**On the maximum shift of a host atom and outward shift of the neighbours of point defects in crystals that contain oxygen**

We consider here 8 point defects in crystals that contain oxygen, whose maximum shift of a host atom and outward shift of the neighbours were computed with PBE in the unnamed plane-wave code and are listed in the table that follows.

| crystal | crystal structure | defect | max. shift of a host atom (Å) | mean outward shift of neighbours (Å) |
|---|---|---|---|---|
| Hf3NbO8 | I-42m | O vacancy (4-fold site), cell of 23 atoms | 0.331 | -0.2 |
| Lu2TaNbO8 | P2 | Ta-on-Lu antisite (site 1 of 2), cell of 24 atoms | 0.359 | -0.1 |
| AlCuO2 | P6_3/mmc | Al-on-Cu antisite, −2.4% biaxial strain in the (0001) plane, cell of 32 atoms | 0.027 | 0.0 |
| CoPdO2 | R-3m | Pd vacancy, cell of 27 atoms | 0.030 | 0.0 |
| HfO2 | P4_2/nmc | Hf vacancy, cell of 23 atoms | 0.190 | 0.1 |
| BaSrTi2O6 | P4mm | O vacancy (site 3 of 4), cell of 29 atoms | 0.195 | 0.1 |
| Ti3WO8 | Cmmm | O vacancy (site 2 of 3), cell of 23 atoms | 0.224 | 0.2 |
| ZrTi3O8 | C222 | Ti vacancy (site 2 of 2), cell of 35 atoms | 0.607 | 0.2 |

As far as these crystals are concerned, the outward shift of the neighbours and the maximum shift of a host atom seem to vary independently. Those crystals that contain titanium, 3 in number, average 0.2 Å in outward shift of the neighbours, whereas the rest average 0.0 Å.